Net spin moment per atom and volume per atom of crystals that contain cobalt

We calculated the net spin moment per atom and volume per atom of 7 crystals that contain cobalt with PBE, running the calculations in VASP. The table gathers the results. The mean atomic mass in the table is not a result of the calculations. It follows directly from the chemical formula.

| crystal | net moment per atom (μB) | volume per atom (Å³) | mean atomic mass (u) |
|---|---|---|---|
| Sr3Ga6Co2 (Immm) | 0.000 | 22.3 | 72.6 |
| Al5CoNi2PtRu (Amm2) | 0.108 | 12.9 | 60.7 |
| Hf2Al3Co (P6_3/mmc) | 0.210 | 16.2 | 82.8 |
| TiCo2Ni (R-3m) | 0.440 | 11.7 | 56.1 |
| SrCaCo2O4 (I4/mmm) | 0.498 | 12.6 | 38.7 |
| Co3Rh2Ru (P3m1) | 0.864 | 12.6 | 80.6 |
| MnFe2Co (P2/m) | 2.021 | 11.4 | 56.4 |

- As a rough rule, crystals with a larger net spin moment per atom tend to have a smaller volume per atom.
- The trend breaks for Co3Rh2Ru and TiCo2Ni: Co3Rh2Ru has a larger net spin moment per atom (0.864 μB, against 0.440 μB for TiCo2Ni), but the volume per atom of Co3Rh2Ru is larger, at 12.6 Å³ against 11.7 Å³.
- Of all the crystals listed, MnFe2Co has the largest net spin moment per atom and Sr3Ga6Co2 the smallest net spin moment per atom, with 2.021 μB and 0.000 μB.